## Calculated electron affinity and minimum direct gap for films with (100) faces

This page collects the calculated electron affinity and minimum direct gap of 10 films with (100) faces, obtained with PBE+D3 in CP2K 2026.2. Relaxation of the structures was done earlier with PBE, not with the method used here.

```
crystal           crystal structure    film  electron affinity (eV)  minimum direct gap (eV)
CsLiBr2(100)                 P4/nmm  13.1 Å                   1.831                     4.16
CaH2(100)                      Pnma   5.9 Å                   2.409                     3.36
Si2CN4(100)                    Aea2  11.1 Å                   3.045                     3.74
Al2Ga2InSb5(100)               Imm2   4.5 Å                   3.729                     1.32
MgZnO2(100)                  Pmn2_1   8.3 Å                   3.777                     2.11
Na2BiSbO4(100)                   C2  11.8 Å                   3.878                     1.57
GaIn4As3P2(100)                Imm2   4.2 Å                   3.914                     1.31
Mg3Zn2O5(100)                  C2/m  17.5 Å                   3.968                     0.29
Ga2In3P5(100)                 I-4m2   6.1 Å                   4.712                     0.94
SnSiO4(100)                 P-42_1m   6.8 Å                   5.855                     1.91
```

SnSiO4(100) has the largest electron affinity in the table, 5.855 eV, and CsLiBr2(100) the smallest electron affinity, 1.831 eV. Minimum direct gap and electron affinity mostly run opposite: a larger minimum direct gap usually comes with a smaller electron affinity. One exception is SnSiO4(100) compared with GaIn4As3P2(100): a larger minimum direct gap (1.91 eV against 1.31 eV), but a larger electron affinity (5.855 eV against 3.914 eV). Crystals that contain oxygen (4 in the table) average 4.370 eV in electron affinity, the rest 3.273 eV.